Computed band gap, electron affinity, mean nearest-neighbour distance and ionisation energy for films that contain gallium

The following table summarizes the band gap, electron affinity, mean nearest-neighbour distance and ionisation energy of 11 films that contain gallium, as calculated with VASP at the PBE level.

```
crystal               crystal structure                    film  band gap (eV)  electron affinity (eV)  mean nearest-neighbour distance (Å)  ionisation energy (eV)
ScAl2GaO6(0001)                       –  9 Å, Sc at the surface          2.430                   1.294                                 1.89                   3.724
AlGaO3(11-20)                       R3c                   7.4 Å          2.145                   4.890                                 1.86                   7.035
Al4Ga2As3P3(100)                      –   8 Å, P at the surface          1.228                   4.188                                 2.40                   5.416
Al2GaAs2P(010)                        –  12 Å, P at the surface          1.064                   4.188                                 2.42                   5.252
Ga2SbP(110)                      Pmn2_1                  10.7 Å          0.884                   3.939                                 2.43                   4.823
GaIn2SbAs2(11-20)                  P3m1                   8.8 Å          0.769                   4.036                                 2.61                   4.805
GaAlSb2(010)                     Pmc2_1                  15.2 Å          0.617                   3.997                                 2.67                   4.613
AlGaBiSb(11-20)                       –  9 Å, Bi at the surface          0.569                   3.844                                 2.71                   4.412
Ga4InSb5(11-20)                     R3m                   8.9 Å          0.550                   3.999                                 2.70                   4.549
Al3Ga2InSb6(10-10)                 P31m                   6.7 Å          0.542                   4.467                                 2.69                   5.009
Al3Ga3Sb3As2P(10-10)               P31m                  18.8 Å          0.492                   4.023                                 2.50                   4.515
```

The largest mean nearest-neighbour distance in the table is found for AlGaBiSb(11-20) (2.71 Å), and the smallest for AlGaO3(11-20) (1.86 Å). In most cases, the band gap is smaller where the mean nearest-neighbour distance is larger. An exception is found for AlGaBiSb(11-20) and Al3Ga3Sb3As2P(10-10). The mean nearest-neighbour distance of AlGaBiSb(11-20) is larger (2.71 Å against 2.50 Å), yet its band gap is larger (0.569 eV against 0.492 eV).